Overview of volume per atom and elastic constant C44 in crystals of space group R3m

The table below lists the volume per atom and elastic constant C44 of 11 crystals of space group R3m, all calculated with Stillinger-Weber in LAMMPS.

```
crystal      volume per atom (Å³)  C44 (GPa)
Hg5Se4S                      27.5      17.82
Zn6CdTe5Se2                  27.4      23.47
ZnHgTeSe                     27.7      20.05
Hg5Te3Se2                    31.4      14.22
Zn2CdHgS4                    22.2      26.03
ZnCd4Te3Se2                  30.3      22.39
Hg5Te2Se2S                   29.6      15.52
Cd5Hg2S7                     24.9      32.86
ZnSe                         22.8      25.09
Zn4HgTe2Se3                  25.8      20.56
ZnCd3Se3S                    25.7      31.16
```

At the upper end of the elastic constant C44 range is Cd5Hg2S7, with 32.86 GPa. At the lower end is Hg5Te3Se2, with 14.22 GPa. The volume per atom mostly runs against the elastic constant C44: when the elastic constant C44 is higher, the volume per atom is usually smaller. One exception is ZnCd4Te3Se2. Its elastic constant C44 is higher than that of Hg5Se4S (22.39 GPa against 17.82 GPa), yet its volume per atom is larger (30.3 Å³ against 27.5 Å³). Cd5Hg2S7 likewise does not follow the tendency when set against Zn2CdHgS4. With 32.86 GPa, its elastic constant C44 is higher than the 26.03 GPa of Zn2CdHgS4, while its volume per atom is larger, at 24.9 Å³ compared with 22.2 Å³. If you split the table, the 5 crystals that contain cadmium come to a mean elastic constant C44 of 27.18 GPa, compared with 18.88 GPa for the rest.